Crystals of two elements: calculated volume per atom, formation energy and density

Here we present volume per atom, formation energy and density for 8 crystals of two elements, all calculated with rMS-RPBEl in VASP 6.6.1.

| crystal | volume per atom (Å³) | formation energy (eV/atom) | density (g/cm³) |
|---|---|---|---|
| Ti2C (Fd-3m) | 13.447 | -0.6962 | 4.43 |
| RuSi2 (P4/mmm) | 14.279 | -0.4241 | 6.10 |
| NbSe (NiAs type) | 17.565 | -0.5087 | 8.12 |
| YBi (CsCl type) | 29.396 | -0.7070 | 8.41 |
| InCu2 (cubic Laves) | 14.738 | -0.0353 | 9.09 |
| NbMo2 (P4/mmm) | 16.260 | -0.1073 | 9.70 |
| RhMo3 (Pm-3n) | 15.182 | -0.0027 | 10.68 |
| Ag3Pt (Cu3Au type) | 16.495 | 0.0343 | 13.05 |

The density and the formation energy broadly rise together: where the density is higher, the formation energy is mostly higher. YBi and RuSi2 go against this trend: YBi has the higher density of the two (8.41 g/cm³ against 6.10 g/cm³), yet its formation energy is lower (-0.7070 eV/atom against -0.4241 eV/atom). In this set, the density spans 4.43 g/cm³ (Ti2C) to 13.05 g/cm³ (Ag3Pt).